In the table that follows, each of 12 crystals that contain arsenic is listed with its formation energy, density and volume per atom, as calculated in VASP with PBE.

| crystal | formation energy (eV/atom) | density (g/cm³) | volume per atom (Å³) |
|---|---|---|---|
| ScPb2AsO6 (Imm2) | -1.7684 | 8.26 | 12.671 |
| MnFeAs (P4/nmm) | -0.1910 | 7.62 | 13.494 |
| TaAsO4 (Cmcm) | -2.0542 | 6.35 | 13.934 |
| NbSiAs (P4/nmm) | -0.6050 | 6.64 | 16.325 |
| Li2CeAs2 (P-3m1) | -0.9923 | 4.66 | 21.673 |
| Ti2As2O (Cmcm) | -1.2210 | 3.71 | 23.408 |
| Al4Ga3As7 (R3m) | -0.4256 | 4.22 | 23.625 |
| In4As2PN (Cm) | -0.0348 | 5.45 | 24.926 |
| Al3Ga3Sb2As4 (Pc) | -0.2956 | 4.47 | 25.803 |
| Ga6BiSbAs4 (Pmn2_1) | -0.2119 | 5.52 | 26.304 |
| Rb5Sr2As3 (I4/mmm) | -0.5411 | 3.41 | 40.306 |
| Ba3BiAs (P6_3/mmc) | -0.8343 | 5.22 | 44.258 |

The density ranges from 3.41 g/cm³ for Rb5Sr2As3 up to 8.26 g/cm³ for ScPb2AsO6. As a rule, though not without exceptions, a higher density goes together with a smaller volume per atom in this table.

A case that runs against it is Ga6BiSbAs4, whose density of 5.52 g/cm³ exceeds the 3.71 g/cm³ of Ti2As2O, while its volume per atom of 26.304 Å³ is larger than the value for Ti2As2O, 23.408 Å³. Comparing mean atomic masses settles the question. For Ga6BiSbAs4 it is 87.40 u, for Ti2As2O it is 52.32 u. Density is this mass divided by the volume per atom, so although Ga6BiSbAs4 has the larger volume per atom, its heavier atoms make it the denser of the two. We find another departure from the pattern in Ba3BiAs and Al4Ga3As7. With 5.22 g/cm³, the density of Ba3BiAs is higher than the 4.22 g/cm³ of Al4Ga3As7, and yet the volume per atom of Ba3BiAs, 44.258 Å³, is larger than that of Al4Ga3As7, 23.625 Å³. At first sight one might expect Al4Ga3As7 to be denser, because its atoms take up less room. The atoms of Ba3BiAs, however, are heavier on average, with a mean mass of 139.18 u compared with 60.11 u for Al4Ga3As7. Density is the mean atomic mass divided by the volume per atom, and here the larger mass wins, so Ba3BiAs is the denser crystal.